# Volume per atom and density computed for crystals of three elements

Calculations with BLYP+D4 in VASP 6.6.1 gave the volume per atom and density of the 8 crystals of three elements listed here.

| crystal | volume per atom (Å³) | density (g/cm³) |
|---|---|---|
| BPO4 (I-4) | 10.48 | 2.793 |
| KTaO3 (cubic perovskite) | 13.13 | 6.780 |
| BiClO (P4/nmm) | 18.97 | 7.599 |
| CsCaF3 (cubic perovskite) | 19.29 | 3.960 |
| SrAuSi3 (I4mm) | 19.68 | 6.224 |
| Sr3SnO (Pm-3m) | 27.55 | 4.793 |
| CsAuBr3 (I4/mmm) | 35.82 | 5.281 |
| CsSnI3 (cubic perovskite) | 48.96 | 4.289 |

The density and the volume per atom showed no evident connection among these crystals. The relation used was that density equals mean atomic mass over volume per atom. For masses in u and volumes in Å³, this ratio was multiplied by 1.6605 to obtain g/cm³.